**Crystals of space group I4mm: computed maximum atomic spin moments**

We calculated the maximum atomic spin moments of 10 crystals of space group I4mm. The method was PBEsol, and the program was FLEUR. The results are in the table. No calculation was needed for the mean atomic mass. The formula fixed it.

| crystal | mean atomic mass (u) | max. spin moment of an atom (μB) |
|---|---|---|
| EuCoGe3 | 85.8 | 6.54 |
| Fe4CoNi5Ru2 | 64.8 | 2.65 |
| InFeMo | 88.9 | 1.19 |
| CoCuAu4Sn2 | 143.5 | 1.29 |
| MnFeCo | 56.6 | 2.22 |
| LuVAg | 111.3 | 2.06 |
| Al4CoNiPt2 | 77.0 | 0.44 |
| CoNiPd | 74.7 | 1.95 |
| LuMn2AlAs | 77.3 | 1.96 |
| TiAlRu | 58.6 | 0.38 |

The maximum atomic spin moment was largest for EuCoGe3 (6.54 μB) and smallest for TiAlRu (0.38 μB). In these crystals, the mean atomic mass did not follow the maximum atomic spin moment in any clear way. The 3 crystals that contain aluminium had a mean maximum atomic spin moment of 0.93 μB. The others averaged 2.56 μB.